We calculated the longitudinal speed of sound, Debye temperature, Poisson's ratio and mean nearest-neighbour distance of 13 crystals that contain tantalum with PET-MAD-S 1.6, using UPET 0.3.1, and collect the values below.

| crystal | structure | longitudinal speed of sound (km/s) | elastic Debye temperature (K) | Poisson's ratio | mean nearest-neighbour distance (Å) |
|---|---|---|---|---|---|
| HfTa2Si6 | C222 | 6.1 | 502.9 | 0.1882 | 2.5696 |
| TaNb3N4 | Imm2 | 7.5 | 682.5 | 0.1969 | 2.2008 |
| TaNbN2 | P-6m2 | 6.5 | 589.7 | 0.2139 | 2.2039 |
| SrTaNO2 | I4/mcm | 6.5 | 546.0 | 0.2217 | 2.1455 |
| Ta2W2C3N | Fmm2 | 5.9 | 520.6 | 0.2333 | 2.2054 |
| Ta2NbV3N6 | P-6 | 7.9 | 692.7 | 0.2421 | 1.9708 |
| ZrTa6C7 | C2/m | 5.8 | 491.2 | 0.2560 | 2.2290 |
| Ta3NbC4 | C2/m | 5.8 | 487.6 | 0.2658 | 2.2236 |
| Ta2NbWO6 | Cm | 5.7 | 467.2 | 0.2794 | 2.0738 |
| Ti2TaNbSi4 | Pmm2 | 6.0 | 427.3 | 0.3022 | 2.5868 |
| TaVCN | P4/mmm | 6.6 | 537.4 | 0.3050 | 2.1442 |
| TaRuGe | P-6m2 | 4.5 | 267.4 | 0.3822 | 2.5925 |
| Ti2TaMo3 | P4/mmm | 4.7 | 261.8 | 0.3942 | 2.7587 |

As the Debye temperature grows, the mean nearest-neighbour distance tends to fall, though not in every case. An exception appears between TaNbN2 (Debye temperature 589.7 K, mean nearest-neighbour distance 2.2039 Å) and Ta2NbWO6 (Debye temperature 467.2 K, mean nearest-neighbour distance 2.0738 Å). The Debye temperature is higher for TaNbN2, but its mean nearest-neighbour distance is larger. Ti2TaMo3 reaches the largest mean nearest-neighbour distance in the table (2.7587 Å), while Ta2NbV3N6 has the smallest (1.9708 Å).